We calculated the band gaps of 11 crystals that contain oxygen with AM05, using SIESTA 5.4.2, and collected the results in the table below. For the structures, we relied on a prior relaxation with HSE06. The mean atomic mass column is derived from the formula alone and is not part of the computed results.

| crystal | structure | band gap (eV) | mean atomic mass (u) |
|---|---|---|---|
| Sr3SiO | Pnma | 0.3 | 61.4 |
| Ag2MoO4 | spinel | 2.0 | 53.7 |
| ZrSnO4 | Pmm2 | 1.9 | 45.7 |
| ZrSnO4 | I4_1md | 2.1 | 45.7 |
| La2MgSiO6 | R-3 | 4.0 | 42.6 |
| AlAgO2 | P6_3/mmc | 1.5 | 41.7 |
| GeO2 | P3_121 | 3.5 | 34.9 |
| ScVO4 | I4_1/amd | 2.6 | 26.6 |
| Li2MoO4 | spinel | 4.0 | 24.8 |
| Na2CO3 | P6_3/mcm | 4.2 | 17.7 |
| Li2CO3 | P6_3/mcm | 3.7 | 12.3 |

The largest band gap in the table belongs to Na2CO3 (4.2 eV), and the smallest to Sr3SiO (0.3 eV). As a rule of thumb for this table, the higher the mean atomic mass, the smaller the band gap, although the trend is not strict.

One exception is La2MgSiO6 compared with ScVO4: La2MgSiO6 has the higher mean atomic mass of the two (42.6 u against 26.6 u), yet its band gap is larger (4.0 eV against 2.6 eV). The same happens with ZrSnO4 (I4_1md) and AlAgO2. The mean atomic mass of ZrSnO4 (I4_1md), at 45.7 u, is higher than the 41.7 u of AlAgO2, but the band gap of ZrSnO4 (I4_1md) is larger, at 2.1 eV against 1.5 eV. The band gaps from AM05 are generally on the small side compared with measurements.